Calculated change in volume per atom and distance to the site's neighbours for point defects in crystals that contain silicon

Each of the 15 point defects in crystals that contain silicon in this table has its change in volume per atom and distance to the site's neighbours given, calculated with PBE in GPAW.

\begin{tabular}{lrrrr}
\hline
crystal & crystal structure & defect & change in volume (\%) & mean distance to neighbours (Å) \\
\hline
SiO2 & rutile & 25\% N & 3.27 & 1.83 \\
SiGe & P2/m & C-doped, cell of 24 atoms & -5.28 & 2.08 \\
ZnSiN2 & R3m & S-doped, cell of 28 atoms & 4.53 & 2.12 \\
Si9Ge7 & P3m1 & P-doped, cell of 48 atoms & -0.21 & 2.40 \\
SiGe5 & P6\_3mc & Mn-doped, cell of 36 atoms & 0.14 & 2.45 \\
SiGe7 & P-43m & P-doped, cell of 32 atoms & 0.53 & 2.46 \\
Si & R-3 & As-doped, cell of 32 atoms & 0.75 & 2.48 \\
Si2GeC & P3m1 & As-doped, cell of 36 atoms & 5.47 & 2.50 \\
NbSiC2 & P3m1 & 16.7\% Bi & 9.18 & 2.51 \\
Si3Ge2 & R3m & As-doped, cell of 40 atoms & 0.35 & 2.52 \\
Si2Sn & I-4m2 & 12.5\% As & 2.13 & 2.53 \\
SiGe4 & R-3m & As-doped, cell of 30 atoms & 1.13 & 2.54 \\
Si2GeSn & Pmm2 & V-doped, −2.4\% biaxial strain in the (001) plane, cell of 32 atoms & 0.95 & 2.54 \\
BaNaLi4Si2 & Pmm2 & 6.25\% Ga & -0.66 & 2.65 \\
SiGe2Pb & Pmn2\_1 & 25\% Bi & 1.10 & 2.81 \\
\hline
\end{tabular}

The distance to the site's neighbours ranges from 1.83 Å for SiO2 with 25% N up to 2.81 Å for SiGe2Pb with 25% Bi. Sorting by change in volume per atom does not bring the distance to the site's neighbours into any clear order.